# Films with (110) faces: work function and density of states near the Fermi level

I calculated the work function and density of states near the Fermi level of 12 films with (110) faces with LDA in VASP 6.6.1, and the results are in the table below. The structures used here come from an earlier relaxation with r2SCAN, not with the method used for these values.

```
crystal        crystal structure    film  work function (eV)  DOS within 0.2 eV of the Fermi level (states/eV per atom)
TiTaC2(110)               P4/mmm   8.8 Å                4.23                                                       0.23
Ag8Au(110)                I4/mmm  18.2 Å                4.71                                                       0.26
LiMgPdSn(110)              F-43m   4.5 Å                4.01                                                       0.45
TaNb2CN2(110)               I4mm   4.4 Å                3.76                                                       0.52
ThSi2(110)              I4_1/amd   7.2 Å                3.97                                                       0.53
TiAlRu2(110)              P4/mmm   6.4 Å                4.90                                                       0.89
TaAlCo2(110)             Heusler   8.3 Å                4.88                                                       0.92
NiW(110)                  P4/mmm   7.5 Å                4.70                                                       0.94
CoNiSiGe(110)               Pmm2   4.4 Å                5.13                                                       0.99
TiAlCoCu(110)               Pmm2   4.4 Å                4.73                                                       1.02
GaFe(110)              CsCl type   6.1 Å                4.86                                                       1.36
PdPt2(110)                I4/mmm   5.9 Å                5.83                                                       2.06
```

As a rule, a higher density of states near the Fermi level goes with a larger work function in this table, with some exceptions. TaNb2CN2(110) and TiTaC2(110) go against this. The density of states near the Fermi level of TaNb2CN2(110) is higher (0.52 states/eV per atom against 0.23 states/eV per atom), but its work function is smaller than that of TiTaC2(110) (3.76 eV against 4.23 eV). PdPt2(110) has the highest density of states near the Fermi level in the table, 2.06 states/eV per atom, and TiTaC2(110) the lowest, 0.23 states/eV per atom.